Calculated shear modulus, formation energy and longitudinal speed of sound of crystals that contain silicon

The table below lists the shear modulus, formation energy and longitudinal speed of sound of 19 crystals that contain silicon, as calculated with PBEsol in the unnamed code.

```
crystal        structure  shear modulus (GPa)  formation energy (eV/atom)  longitudinal speed of sound (km/s)
Li2HgSiSe4          Aem2                 13.2                     −0.7088                                3.27
Zn3SiGe2P6            C2                 51.6                     −0.2176                                6.25
Si5Sn7                C2                 34.3                      0.1196                                4.62
TaNbW2Si8            P-1                170.2                     −0.5002                                7.10
WMo2Si6             C222                159.6                     −0.5149                                7.61
Ti3W3Si4            Amm2                126.1                     −0.5811                                6.37
ZrSi           NiAs type                 47.4                     −0.5257                                6.00
SiGe         zinc blende                 57.2                      0.0160                                6.33
Si2Ge3Sn          Cmc2_1                 46.7                      0.0392                                5.34
Si5Ge3              Pmm2                 57.5                      0.0104                                6.74
Si5GeSn2            Cmm2                 44.7                      0.1033                                5.78
Si7Ge4C               Cm                 56.7                      0.1792                                6.77
Si3P4               P31c                 34.1                     −0.0233                                6.66
NbSi2             P6_422                149.5                     −0.6634                                8.21
WSiC2             P6_3mc                114.5                      0.2948                                6.76
MgCdSi2P4            I-4                 36.2                     −0.3170                                6.36
Si2Sn                 Cm                 43.0                      0.1360                                5.67
ZnAlGaSiAs4          I-4                 42.6                     −0.2704                                5.30
LiCo2Si          Heusler                127.3                     −0.4576                                7.48
```

The table showed a tendency for the longitudinal speed of sound to be higher in crystals where the shear modulus was higher. One exception was Si2Ge3Sn, whose shear modulus of 46.7 GPa was higher than the 34.1 GPa of Si3P4, while its longitudinal speed of sound, 5.34 km/s, was lower than that of Si3P4, 6.66 km/s. Averaged over the 4 crystals that contain tungsten, the shear modulus was 142.6 GPa, and over the remaining ones 56.1 GPa. The longitudinal speed of sound of Si5Sn7 was 4.62 km/s and that of Si3P4 was 6.66 km/s, a clear difference, while their shear modulus was nearly equal at 34.3 GPa and 34.1 GPa. No crystal in the table exceeded TaNbW2Si8 in shear modulus (170.2 GPa), and none fell below Li2HgSiSe4 (13.2 GPa).

It should be kept in mind that calculations of this kind did not establish that each crystal could be prepared, and some existed only in theory.